The mean nearest-neighbour distance and band gap of 10 crystals that contain fluorine were calculated with SCAN, using VASP 6.6.1, and are collected in the table. The mean atomic mass column is obtained from the formula, not from the calculations.

```
crystal         structure  mean nearest-neighbour distance (Å)  band gap (eV)  mean atomic mass (u)
AlH2F              P4/mmm                               1.7093           3.07                    12
LiF             rock salt                               1.9866          10.37                    13
KHF2               I4/mcm                               1.5339           7.98                    20
NaYF4                R-3m                               2.2466           7.56                    31
NaInF4               R-3m                               2.1695           4.95                    36
CsAlF4              I-4m2                               1.9081           7.61                    39
CsCaF3   cubic perovskite                               2.4375           7.99                    46
BaWF6               Fm-3m                               2.0378           0.00                    54
AgF             CsCl type                               2.5692           0.00                    63
Cs3RbF4             Im-3m                               3.0896           6.93                    70
```

There is a general tendency for the mean nearest-neighbour distance to increase with the mean atomic mass. CsAlF4 and NaYF4 go against this: CsAlF4 has the higher mean atomic mass (39 u against 31 u), yet its mean nearest-neighbour distance is smaller (1.9081 Å against 2.2466 Å). The mean nearest-neighbour distance ranges from 1.5339 Å for KHF2 to 3.0896 Å for Cs3RbF4.